Minimum direct gap, electron affinity and ionisation energy of sheets that contain sulfur

Listed below are the minimum direct gap, electron affinity and ionisation energy of 9 sheets that contain sulfur. All values were obtained from PBE calculations in SIESTA 5.4.2. Atomic positions and cell parameters were taken from earlier relaxations with PBE+D3(BJ).

| crystal | form | minimum direct gap (eV) | electron affinity (eV) | ionisation energy (eV) |
|---|---|---|---|---|
| HfSn2S6 | 2 layers | 1.0 | 5.91 | 6.8 |
| ZrHf2S6 | 2 layers | 1.5 | 5.30 | 6.3 |
| MnS2 | single layer | 0.8 | 5.02 | 5.7 |
| PtSnS4 | 2 layers | 1.4 | 4.88 | 6.1 |
| PtS2 | single layer | 2.0 | 4.63 | 6.5 |
| Re2WMo2S10 | single layer | 0.6 | 4.29 | 4.6 |
| WMoS4 | 2 layers | 1.7 | 4.15 | 5.4 |
| MoS2 | 2 layers | 1.8 | 4.12 | 5.3 |
| W2MoSe2S4 | single layer | 1.8 | 3.78 | 5.6 |

Of the crystals in the table, HfSn2S6 has the largest electron affinity (5.91 eV) and W2MoSe2S4 the smallest electron affinity (3.78 eV). With some exceptions, the crystals with a higher ionisation energy are also those with a larger electron affinity. One deviation concerns W2MoSe2S4 and Re2WMo2S10: with 5.6 eV against 4.6 eV, W2MoSe2S4 has the higher ionisation energy, yet its electron affinity, 3.78 eV, is smaller than the 4.29 eV of Re2WMo2S10. The 4 crystals that contain molybdenum have a mean electron affinity of 4.08 eV, compared with 5.15 eV for the others.